## Computed density and minimum direct gap of crystals that contain caesium

We ran SCAN calculations in VASP 6.6.1 on 9 crystals that contain caesium, and the table shows the resulting density and minimum direct gap.

```
crystal            structure  density (g/cm³)  minimum direct gap (eV)
CsPbI2Br              P4/mmm             4.76                     1.58
CsAlF4                 I-4m2             3.46                     7.61
CsBr               CsCl type             4.44                     5.21
CsCdBr3     cubic perovskite             4.76                     1.70
CsAu3S2                P-3m1             7.44                     2.41
Cs2SnI6                Fm-3m             4.66                     0.36
Cs2AgBiCl6             Fm-3m             4.24                     3.01
Cs2SnBr6               Fm-3m             4.41                     1.75
Cs2SnCl6               Fm-3m             3.55                     3.10
```

Crystals with a larger minimum direct gap mostly have a lower density, although the trend is not strict. One exception to this is CsAu3S2, which has a larger minimum direct gap than Cs2SnI6 (2.41 eV against 0.36 eV), yet its density of 7.44 g/cm³ is higher than the 4.66 g/cm³ of Cs2SnI6. CsBr and Cs2AgBiCl6 also go against the tendency. The minimum direct gap of CsBr is larger at 5.21 eV, compared with 3.01 eV for Cs2AgBiCl6, but its density is higher, 4.44 g/cm³ against 4.24 g/cm³.